We begin with a table of 8 films that contain niobium. It shows the surface energy, density of states near the Fermi level and work function of each crystal, calculated in VASP with PBE.

```
crystal         crystal structure   film  surface energy (J/m²)  DOS within 0.2 eV of the Fermi level (states/eV per atom)  work function (eV)
Nb2CN(11-20)                 P3m1  5.0 Å                    1.3                                                        0.4               3.904
TiNbSi4(110)                 F222  4.2 Å                    1.9                                                        0.8               4.094
NbMn(010)                    Cmmm  4.5 Å                    1.9                                                        1.1               4.347
ZrNbSiB(11-20)                R3m  6.8 Å                    2.3                                                        0.8               4.029
TiNbN2(11-20)               P-6m2  7.3 Å                    2.5                                                        0.5               3.974
NbW2Mo3(010)                 Cmm2  4.5 Å                    2.8                                                        1.1               4.490
HfNbCN(11-20)                 R3m  8.0 Å                    2.9                                                        0.4               3.439
NbW2(010)                    Cmmm  9.1 Å                    2.9                                                        0.8               4.601
```

Among these crystals, the work function is largest for NbW2(010) and smallest for HfNbCN(11-20), with values of 4.601 eV and 3.439 eV respectively. The table suggests a connection between work function and density of states near the Fermi level. Crystals with a larger work function usually show a higher density of states near the Fermi level as well. Not every crystal fits this picture. For NbW2(010) the work function is 4.601 eV, which is larger than the 4.347 eV of NbMn(010), but for NbMn(010) the density of states near the Fermi level is 1.1 states/eV per atom, and that of NbW2(010), 0.8 states/eV per atom, is lower.